Below are calculated values of density of states near the Fermi level and mean nearest-neighbour distance for 12 crystals that contain germanium. All calculations used rVV10 in the unnamed plane-wave code.

```
crystal     structure  DOS within 0.2 eV of the Fermi level (states/eV per atom)  mean nearest-neighbour distance (Å)
Si3GeSnC3        P3m1                                                      0.214                                2.026
Si3Ge2PbC2       P3m1                                                      0.173                                2.184
Nb3GeSnC3        P3m1                                                      0.493                                2.203
GePb4C3          P3m1                                                      0.326                                2.404
ScGaGeS4          R3m                                                      0.206                                2.493
CuGeSe2          P4mm                                                      0.341                                2.532
Ga2Ge2S5        P-3m1                                                      0.080                                2.562
HgGeSe2         P-6m2                                                      0.333                                2.660
Ge2Te3          P-31m                                                      0.509                                2.682
CdGeSe3           R3m                                                      0.652                                2.743
GeSb2Se4         R-3m                                                      0.227                                2.835
Sc2GeTe4          R3m                                                      0.210                                2.880
```

The data give no clear link between the density of states near the Fermi level and the mean nearest-neighbour distance. Of all entries, CdGeSe3 has the highest density of states near the Fermi level (0.652 states/eV per atom). The lowest belongs to Ga2Ge2S5 (0.080 states/eV per atom).

The calculations do not address whether these crystals can all be made. Some have not been made.